## Calculated Debye temperature, bulk modulus, density and shear modulus for crystals of space group Pmm2

Here are 9 crystals of space group Pmm2. For each I give the Debye temperature, bulk modulus, density and shear modulus as I calculated them at the PBEsol level with VASP 6.6.1.

| crystal | elastic Debye temperature (K) | bulk modulus (GPa) | density (g/cm³) | shear modulus (GPa) |
|---|---|---|---|---|
| VMoN2 | 870 | 368 | 7.929 | 242 |
| BaCaZr2O6 | 485 | 141 | 5.256 | 66 |
| Al2In2As3P | 310 | 67 | 4.533 | 34 |
| ScAuTeS | 228 | 44 | 7.521 | 28 |
| NbMoN2 | 742 | 358 | 8.774 | 208 |
| ScCuTeS | 317 | 59 | 5.389 | 37 |
| AlIn3N4 | 442 | 148 | 6.303 | 65 |
| TaMoN2 | 617 | 367 | 12.298 | 202 |
| ZrHfTeO3 | 256 | 40 | 6.925 | 29 |

Every crystal holds the same place in the list whether I sort by shear modulus or by Debye temperature. Going down the group, the Debye temperature falls at every step: VMoN2 870 K, NbMoN2 742 K, TaMoN2 617 K.